Listed below are 10 point defects in crystals that contain sulfur with their distance to the site's neighbours and maximum gap near the Fermi level. All values were computed with PBE+D3(BJ) using VASP.

| crystal | crystal structure | defect | mean distance to neighbours (Å) | max. gap near the Fermi level (eV) |
|---|---|---|---|---|
| SnSeS | P3m1 | N-doped, cell of 24 atoms | 2.218 | 0.29 |
| GaInS2 | P6_3mc | 12.5% Si, +1.5% biaxial strain in the (0001) plane | 2.319 | 0.50 |
| WMo3SeS7 | P3m1 | 11.1% Re | 2.386 | 0.26 |
| GaInSeS | P3m1 | Zn-doped, cell of 32 atoms | 2.409 | 0.54 |
| MoS2 | P6_3/mmc | Nb-doped, +1.5% biaxial strain in the (0001) plane, cell of 24 atoms | 2.435 | 0.44 |
| WMo3Se4S4 | P3m1 | 6.25% As | 2.515 | 0.21 |
| WS2 | P6_3/mmc | Cl-doped, +2% biaxial strain in the (0001) plane, cell of 24 atoms | 2.536 | 0.54 |
| TiSnS4 | P-3m1 | Sc-doped, cell of 24 atoms | 2.548 | 0.26 |
| SnS2 | CdI2 type | Sb-doped, −1.2% biaxial strain in the (0001) plane, cell of 27 atoms | 2.616 | 0.43 |
| HfS2 | CdI2 type | I-doped, −3% biaxial strain in the (0001) plane, cell of 27 atoms | 2.886 | 0.61 |

Knowing the distance to the site's neighbours of a crystal in this table says little about its maximum gap near the Fermi level.